**A look at point defects in crystals that contain sulfur through their maximum gap near the Fermi level and maximum atomic spin moment**

For 9 point defects in crystals that contain sulfur, we calculated the maximum gap near the Fermi level and maximum atomic spin moment with HSE06, using VASP. The results are collected in the table that follows. These calculations start from structures that had already been relaxed, using r2SCAN+rVV10 rather than the method applied here.

| crystal | crystal structure | defect | max. gap near the Fermi level (eV) | max. spin moment of an atom (μB) |
|---|---|---|---|---|
| SiS2 | Ibam | Bi-doped, cell of 48 atoms | 2.413 | 0.3 |
| Mn2Ga2S5 | P-3m1 | H interstitial, cell of 37 atoms | 1.075 | 4.5 |
| SnS2 | P6_3mc | Zn-doped, cell of 24 atoms | 0.963 | 0.2 |
| Sb2S3 | Pnma | Cu-doped, cell of 40 atoms | 0.838 | 0.5 |
| WSeS | P-6m2 | W-on-S antisite, cell of 24 atoms | 0.702 | 1.8 |
| HfS2 | CdI2 type | Ru-doped, cell of 27 atoms | 0.699 | 1.5 |
| SnPS3 | R-3 | Ga-doped, cell of 30 atoms | 0.642 | 0.3 |
| WMo3Te5S3 | Cm | F-doped, cell of 24 atoms | 0.639 | 0.9 |
| ZrS2 | CdI2 type | Ge-doped, cell of 27 atoms | 0.532 | 0.6 |

The maximum gap near the Fermi level does not appear to follow the maximum atomic spin moment in any clear way for this set of crystals. Of all the crystals in the table, Bi-doped SiS2 has the largest maximum gap near the Fermi level, at 2.413 eV, and Ge-doped ZrS2 has the smallest, at 0.532 eV.